The distance to the site's neighbours and change in volume per atom of 8 point defects in crystals that contain tungsten were computed with PET-OMat-S. UPET was used for all runs, and the table shows the results.

| crystal | crystal structure | defect | mean distance to neighbours (Å) | change in volume (%) |
|---|---|---|---|---|
| W3MoO12 | P4mm | V-doped, cell of 32 atoms | 1.87 | -0.960 |
| Zr4WC5 | R-3m | Hf-doped, cell of 40 atoms | 2.31 | -0.029 |
| TiWSi2 | P-6m2 | Mo-doped, cell of 36 atoms | 2.55 | 0.043 |
| WSnO5 | Pm | Ta-doped, cell of 28 atoms | 2.02 | 0.506 |
| W | bcc | 12.5% Nb | 2.77 | 1.361 |
| Zr2WMoO10 | Cm | 5% N | 1.84 | 1.488 |
| WP2 | Cmc2_1 | Sn-doped, cell of 36 atoms | 2.44 | 1.819 |
| WB | I4_1/amd | 25% P | 2.49 | 13.403 |

Across these crystals, the distance to the site's neighbours says little about the change in volume per atom. Of the crystals in the table, 3 contain oxygen. They average 1.91 Å in distance to the site's neighbours. The remaining crystals average 2.51 Å. The distance to the site's neighbours is largest for W with 12.5% Nb (2.77 Å) and smallest for Zr2WMoO10 with 5% N (1.84 Å).